Values of change in volume per atom and distance to the site's neighbours in point defects in crystals that contain magnesium

This table covers 7 point defects in crystals that contain magnesium. Their change in volume per atom and distance to the site's neighbours were obtained from calculations with r2SCAN+SOC in the unnamed code.

```
crystal,crystal structure,defect,change in volume (%),mean distance to neighbours (Å)
MgBi2O6,P4_2/mnm,"Ti-doped, cell of 36 atoms",-1.81,1.983
Mg2TaPt3,P4/mmm,"Zn-doped, cell of 24 atoms",-0.82,2.780
MgZn2Hg2Te5,I-4m2,"Al-doped, cell of 50 atoms",0.28,2.662
MgZn3O4,Pm,"Ga-doped, cell of 32 atoms",0.83,1.879
MgGeP2,I-42d,"In-doped, cell of 40 atoms",1.34,2.526
Mg2InSn,Cmmm,25% Pb,7.61,3.277
BaMgF4,Cmc2_1,12.5% Cl,14.10,2.432
```

The change in volume per atom is largest for BaMgF4 with 12.5% Cl, with 14.10 %, and smallest for Ti-doped MgBi2O6, with -1.81 %. No consistent trend connects the distance to the site's neighbours with the change in volume per atom in this table.